## Tabulated density of states near the Fermi level and surface energy of films with (110) faces that contain palladium

The following table contains calculated values of the density of states near the Fermi level and surface energy for 11 films with (110) faces that contain palladium. The calculations were performed in FLEUR with PBE.

| crystal | crystal structure | film | DOS within 0.2 eV of the Fermi level (states/eV per atom) | surface energy (J/m²) |
|---|---|---|---|---|
| Al2AgPd(110) | Heusler | 11.1 Å | 0.3 | 0.82 |
| InAuPdPt(110) | Pmm2 | 9.5 Å | 0.4 | 0.86 |
| HfPd2(110) | I4/mmm | 7.3 Å | 0.6 | 1.44 |
| CoPdSiGe(110) | P4mm | 9.3 Å | 0.6 | 0.85 |
| FePd(110) | P4/mmm | 9.6 Å | 0.9 | 1.79 |
| NiAg2Pd(110) | Pmmm | 9.1 Å | 1.0 | 0.99 |
| MnCoPd2(110) | Pmmm | 4.4 Å | 1.0 | 1.45 |
| TiPd(110) | Pmma | 9.6 Å | 1.2 | 1.76 |
| Ti2Pd(110) | I4/mmm | 11.0 Å | 1.3 | 1.94 |
| PdIr(110) | P4/mmm | 3.9 Å | 1.8 | 2.04 |
| Pd(110) | fcc | 7.0 Å | 2.3 | 1.58 |

The highest density of states near the Fermi level in the table belongs to Pd(110) (2.3 states/eV per atom). The lowest belongs to Al2AgPd(110) (0.3 states/eV per atom). In general, crystals with a higher density of states near the Fermi level also have a higher surface energy, although the relation is not strict. One exception is Pd(110), compared with FePd(110). Although the density of states near the Fermi level of Pd(110) is higher (2.3 states/eV per atom against 0.9 states/eV per atom), its surface energy (1.58 J/m²) is lower than that of FePd(110) (1.79 J/m²).